Results for the density of states near the Fermi level, defect formation energy and maximum shift of a host atom of carbon interstitials in crystals that contain silicon

We calculated the density of states near the Fermi level, defect formation energy and maximum shift of a host atom of 11 carbon interstitials in crystals that contain silicon with r2SCAN, using the unnamed plane-wave code, and collected the results in the table below.

```
crystal      crystal structure                                                                      defect  DOS within 0.4 eV of the Fermi level (states/eV per atom)  defect formation energy (eV)  max. shift of a host atom (Å)
NiSi2                   I4/mcm   C interstitial, +0.8% biaxial strain in the (001) plane, cell of 25 atoms                                                      0.270                         1.679                          0.411
HfTiSi2Ge2                F222                                            C interstitial, cell of 37 atoms                                                      0.323                         1.404                          0.305
ZrTiSi4                   F222                                            C interstitial, cell of 37 atoms                                                      0.290                         1.685                          0.299
Ti3TaSi8                    Cm                                            C interstitial, cell of 25 atoms                                                      0.341                         2.466                          0.268
ZrTi3Mo4Si8                 C2                                            C interstitial, cell of 33 atoms                                                      0.554                         0.939                          0.239
Ni3PtSi4                    Pm                                            C interstitial, cell of 33 atoms                                                      0.289                         2.816                          0.239
WSi2                    I4/mmm                                            C interstitial, cell of 28 atoms                                                      0.134                         4.875                          0.229
TiSi                      Pnma                                            C interstitial, cell of 33 atoms                                                      0.398                         1.685                          0.171
Nb10Si6C                 P-31m                                            C interstitial, cell of 35 atoms                                                      0.461                        −0.437                          0.130
CaSi2                     R-3m  C interstitial, −1.2% biaxial strain in the (0001) plane, cell of 49 atoms                                                      0.152                         2.248                          0.125
Ta5Si3                P6_3/mcm                                            C interstitial, cell of 33 atoms                                                      0.424                        −3.076                          0.067
```

- The calculations placed the C interstitial in ZrTi3Mo4Si8 at the top of the range in density of states near the Fermi level, with 0.554 states/eV per atom, and the C interstitial in WSi2 at the bottom, with 0.134 states/eV per atom.
- Across the table, the defect formation energy mostly decreased where the density of states near the Fermi level increased.
- The comparison of the C interstitial in Ti3TaSi8 with the C interstitial in NiSi2 ran counter to this: a density of states near the Fermi level of 0.341 states/eV per atom against 0.270 states/eV per atom came with a defect formation energy of 2.466 eV against 1.679 eV, so the defect formation energy of the C interstitial in Ti3TaSi8 was higher.

The defects considered carried no charge, and their energies were given relative to the pure elements with which atoms were exchanged.